This table gives calculated values of the defect formation energy and density of states near the Fermi level for 16 platinum vacancies. The calculations were carried out with PBE+D3(BJ) in VASP 6.6.1.

| crystal | crystal structure | defect | defect formation energy (eV) | DOS within 0.4 eV of the Fermi level (states/eV per atom) |
|---|---|---|---|---|
| TiPtS4 | P-3m1 | Pt vacancy, cell of 23 atoms | 3.9 | 0.4 |
| PtTe2 | CdI2 type | Pt vacancy, cell of 26 atoms | 2.0 | 0.4 |
| Pt3Te2Se4 | P-3m1 | Pt vacancy (next to 3 Se and 3 Te), cell of 35 atoms | 2.0 | 0.4 |
| TiPtSe4 | P-3m1 | Pt vacancy, cell of 23 atoms | 3.1 | 0.4 |
| Pt3SnSe7S | Pm | Pt vacancy (next to 1 S and 5 Se), cell of 23 atoms | 3.0 | 0.4 |
| HfPt2Se6 | P-3m1 | Pt vacancy, cell of 35 atoms | 3.2 | 0.2 |
| PtSe2 | CdI2 type | Pt vacancy, cell of 26 atoms | 2.2 | 0.3 |
| Pt2Se3S | P-3m1 | Pt vacancy (site 1 of 3), cell of 35 atoms | 2.5 | 0.3 |
| PtIrO4 | P-3m1 | Pt vacancy, cell of 23 atoms | 3.7 | 0.6 |
| PtTeS | P3m1 | Pt vacancy, cell of 26 atoms | 1.9 | 0.4 |
| ZrPtTeSe3 | P3m1 | Pt vacancy, cell of 23 atoms | 2.7 | 0.3 |
| Pt3Se5S | P3m1 | Pt vacancy (site 2 of 3), cell of 35 atoms | 2.7 | 0.3 |
| Pt2TeS3 | P3m1 | Pt vacancy (next to 3 S and 3 Te), cell of 23 atoms | 2.2 | 0.3 |
| Pt2Sn2Se7S | P3m1 | Pt vacancy (next to 3 S and 3 Se), cell of 35 atoms | 3.4 | 0.3 |
| TiPt3Se7S | Pm | Pt vacancy (next to 2 S and 4 Se), cell of 23 atoms | 3.0 | 0.4 |
| PtAs2 | P-3m1 | Pt vacancy, cell of 26 atoms | 1.1 | 0.4 |

The values of defect formation energy span the interval between the Pt vacancy in PtAs2, at 1.1 eV, and the Pt vacancy in TiPtS4, at 3.9 eV. Knowing the defect formation energy of a crystal in this table does not allow a reliable guess at its density of states near the Fermi level.